Each of the 6 silver-doped crystals that contain nickel below is given with its distance to the site's neighbours and change in volume per atom. These were calculated with SevenNet-l3i5 in SevenNet.

| crystal | crystal structure | defect | mean distance to neighbours (Å) | change in volume (%) |
|---|---|---|---|---|
| NiCu | P4/mmm | Ag-doped, cell of 32 atoms | 2.6084 | 2.177 |
| Al2NiO4 | spinel | Ag-doped, cell of 28 atoms | 2.1021 | 2.649 |
| FeNiB2 | Amm2 | Ag-doped, cell of 24 atoms | 2.3327 | 4.776 |
| Li2InNi | F-43m | Ag-doped, cell of 32 atoms | 2.7271 | 0.811 |
| Ni3PtSi4 | Pm | Ag-doped, cell of 32 atoms | 2.6448 | 2.551 |
| CoNi3Si8 | Cmmm | Ag-doped, cell of 24 atoms | 2.5968 | 5.827 |

- A larger distance to the site's neighbours goes with a smaller change in volume per atom in most cases here.
- Ag-doped CoNi3Si8 and Ag-doped Al2NiO4 go against this. The distance to the site's neighbours of Ag-doped CoNi3Si8 is larger, 2.5968 Å against 2.1021 Å. Yet its change in volume per atom is larger, 5.827 % against 2.649 %.
- At 2.7271 Å, the distance to the site's neighbours of Ag-doped Li2InNi is the largest here. The distance to the site's neighbours of Ag-doped Al2NiO4, 2.1021 Å, is the smallest.